Calculated surface energy, mean nearest-neighbour distance, density of states near the Fermi level and work function of films with (0001) faces

We calculated the surface energy, mean nearest-neighbour distance, density of states near the Fermi level and work function of 9 films with (0001) faces with PBE in VASP 6.6.1. The table collects the results.

| crystal | crystal structure | film | surface energy (J/m²) | mean nearest-neighbour distance (Å) | DOS within 0.2 eV of the Fermi level (states/eV per atom) | work function (eV) |
|---|---|---|---|---|---|---|
| Pd(0001) | hcp | 13.9 Å | 1.2 | 2.7682 | 2.401 | 5.285 |
| Rh(0001) | hcp | 8.8 Å | 2.0 | 2.6745 | 2.109 | 5.247 |
| Co(0001) | P6_3/mmc | 14.1 Å | 2.1 | 2.4427 | 0.900 | 4.930 |
| Ag(0001) | P6_3/mmc | 16.7 Å | 0.7 | 2.9193 | 0.293 | 4.383 |
| Hf(0001) | hcp | 22.7 Å | 1.7 | 3.0628 | 1.010 | 4.365 |
| TaSi2(0001) | P6_422 | 11.0 Å | 2.4 | 2.5944 | 0.742 | 4.204 |
| VSi2(0001) | P6_222 | 12.7 Å | 2.2 | 2.4857 | 0.845 | 4.155 |
| NbW4(0001) | R-3m | 4.6 Å | 3.3 | 2.5064 | 1.137 | 3.921 |
| NbMo2(0001) | CdI2 type | 5.6 Å | 3.1 | 2.5474 | 1.261 | 3.787 |

As a tendency, a smaller mean nearest-neighbour distance is found together with a higher surface energy. Against this tendency, NbMo2(0001) has a higher surface energy than Co(0001) (3.1 J/m² and 2.1 J/m²) and still a larger mean nearest-neighbour distance (2.5474 Å and 2.4427 Å).